Listed below are 12 crystals of space group I4_1/amd together with their formation energy, volume per atom and density. The values come from SevenNet-0+D3(BJ) calculations performed in SevenNet. The mean atomic mass given in the table is derived from the composition alone.

```json
[
  {"crystal": "HfO2", "mean atomic mass (u)": 70, "formation energy (eV/atom)": -3.614, "volume per atom (Å³)": 14.05, "density (g/cm³)": 8.3},
  {"crystal": "LiBiO2", "mean atomic mass (u)": 62, "formation energy (eV/atom)": -1.508, "volume per atom (Å³)": 13.03, "density (g/cm³)": 7.9},
  {"crystal": "NaLaS2", "mean atomic mass (u)": 57, "formation energy (eV/atom)": -1.979, "volume per atom (Å³)": 24.41, "density (g/cm³)": 3.8},
  {"crystal": "LiLuO2", "mean atomic mass (u)": 53, "formation energy (eV/atom)": -3.158, "volume per atom (Å³)": 11.42, "density (g/cm³)": 7.8},
  {"crystal": "ScInN2", "mean atomic mass (u)": 47, "formation energy (eV/atom)": -1.005, "volume per atom (Å³)": 11.99, "density (g/cm³)": 6.5},
  {"crystal": "HfSiO4", "mean atomic mass (u)": 45, "formation energy (eV/atom)": -3.303, "volume per atom (Å³)": 10.82, "density (g/cm³)": 6.9},
  {"crystal": "ScAsO4", "mean atomic mass (u)": 31, "formation energy (eV/atom)": -2.335, "volume per atom (Å³)": 11.75, "density (g/cm³)": 4.3},
  {"crystal": "TiO2", "mean atomic mass (u)": 27, "formation energy (eV/atom)": -3.103, "volume per atom (Å³)": 11.52, "density (g/cm³)": 3.8},
  {"crystal": "ScAlN2", "mean atomic mass (u)": 25, "formation energy (eV/atom)": -1.679, "volume per atom (Å³)": 9.94, "density (g/cm³)": 4.2},
  {"crystal": "ScPO4", "mean atomic mass (u)": 23, "formation energy (eV/atom)": -3.017, "volume per atom (Å³)": 10.55, "density (g/cm³)": 3.7},
  {"crystal": "LiScO2", "mean atomic mass (u)": 21, "formation energy (eV/atom)": -3.140, "volume per atom (Å³)": 10.00, "density (g/cm³)": 3.5},
  {"crystal": "SiO2", "mean atomic mass (u)": 20, "formation energy (eV/atom)": -2.687, "volume per atom (Å³)": 8.55, "density (g/cm³)": 3.9}
]
```

A higher mean atomic mass usually goes with a larger volume per atom in this table. A case that does not fit is the comparison of LiLuO2 (mean atomic mass 53 u, volume per atom 11.42 Å³) with ScAsO4 (mean atomic mass 31 u, volume per atom 11.75 Å³), where the higher mean atomic mass is accompanied by a smaller volume per atom. For the 9 entries that contain oxygen, the volume per atom averages 11.30 Å³. The corresponding mean for the other entries is 15.45 Å³.